A table of bulk modulus and density for crystals of space group P-6m2 that contain oxygen

For 11 crystals of space group P-6m2 that contain oxygen, the bulk modulus and density were calculated with PET-OMat-S in UPET, and the table gathers the results.

```
crystal	bulk modulus (GPa)	density (g/cm³)
Li2TiZnO4	113	3.67
AlGaIn2O6	174	6.03
MgTiCu2O4	135	4.74
Li2VZnO4	111	3.77
Li2TaZnO4	119	5.91
ScGaIn2O6	158	5.79
Y2MnFeO6	156	4.94
KHgCO3F	52	4.86
LaScO3	108	4.08
LuGaIn2O6	151	7.18
MgZrCu2O4	128	5.10
```

Across the table, densities run from 3.67 g/cm³ for Li2TiZnO4 to 7.18 g/cm³ for LuGaIn2O6. A higher bulk modulus generally goes with a higher density here, although individual crystals may not follow it. One pair that goes against it is Li2TiZnO4 and KHgCO3F. Although Li2TiZnO4 has the higher bulk modulus, 113 GPa compared with 52 GPa, its density of 3.67 g/cm³ is lower than the 4.86 g/cm³ of KHgCO3F. Averaged over the 3 crystals that contain indium, the density comes to 6.33 g/cm³. For the others it is 4.63 g/cm³.